**Crystals that contain gallium, with longitudinal speed of sound, Poisson's ratio and mean nearest-neighbour distance**

For each of 9 crystals that contain gallium, longitudinal speed of sound, Poisson's ratio and mean nearest-neighbour distance are given. These were obtained with SG4, run in VASP.

| crystal | structure | longitudinal speed of sound (km/s) | Poisson's ratio | mean nearest-neighbour distance (Å) |
|---|---|---|---|---|
| Ga2In5As7 | R3m | 4.2 | 0.2991 | 2.5525 |
| Sc2ZnGa | P4/mmm | 5.4 | 0.2592 | 2.8662 |
| Sc2AlGa | P4/mmm | 5.7 | 0.2921 | 2.8882 |
| Ga2TeS2 | I4_1md | 3.5 | 0.2010 | 2.3416 |
| Ga3CuP2Se2 | P-4m2 | 5.1 | 0.2899 | 2.3579 |
| Sc2GaCu | P4/mmm | 5.4 | 0.2806 | 2.8377 |
| MgGa2O4 | spinel | 7.3 | 0.3086 | 1.9788 |
| Ga2TeSeS | Cc | 3.2 | 0.2056 | 2.3801 |
| Ga2TeSe2 | I4_1md | 2.9 | 0.2089 | 2.4482 |

No consistent trend links the longitudinal speed of sound to the mean nearest-neighbour distance across these crystals. Sc2AlGa has the largest mean nearest-neighbour distance in the table, at 2.8882 Å. MgGa2O4 has the smallest, at 1.9788 Å.